# Point defects in crystals that contain arsenic: calculated substitution energy and change in volume per atom

For 10 point defects in crystals that contain arsenic, the substitution energy and change in volume per atom were calculated with CP2K 2026.2 at the LDA level. The results are given in the table.

| crystal | crystal structure | defect | substitution energy (eV) | change in volume (%) |
|---|---|---|---|---|
| Al2B3As5 | R3m | C-doped, cell of 30 atoms | 2.2 | -4.9 |
| AlGa2SbAs2 | P3m1 | Sn-doped, cell of 24 atoms | 1.3 | 2.7 |
| AlGaAsP | Pmm2 | Zn-doped, cell of 32 atoms | 1.2 | -0.3 |
| Ge2As2Te5 | P-3m1 | Bi-doped, cell of 36 atoms | 0.3 | 0.8 |
| Al2SbAs | C222 | Ga-doped, cell of 24 atoms | 0.2 | -0.1 |
| AlIn2Sb2As | P3m1 | Mg-doped, +2% biaxial strain in the (0001) plane, cell of 24 atoms | 0.2 | 0.5 |
| Al3BiSbAs | P3m1 | Ga-doped, cell of 24 atoms | 0.2 | -0.1 |
| Al3BAs2P2 | P3m1 | Pb-doped, cell of 32 atoms | -0.3 | 5.0 |
| GaIn5As5P | P3m1 | S-doped, cell of 36 atoms | -0.5 | 0.2 |
| Y2AsBr3 | P4/mmm | Se-doped, cell of 24 atoms | -1.8 | -0.1 |

Of all entries, Pb-doped Al3BAs2P2 has the largest change in volume per atom and C-doped Al2B3As5 the smallest, with 5.0 % and -4.9 % respectively. No clear relation between the change in volume per atom and the substitution energy is apparent in this table.

The energies given are for neutral defects, with atoms taken from or given to the pure elements.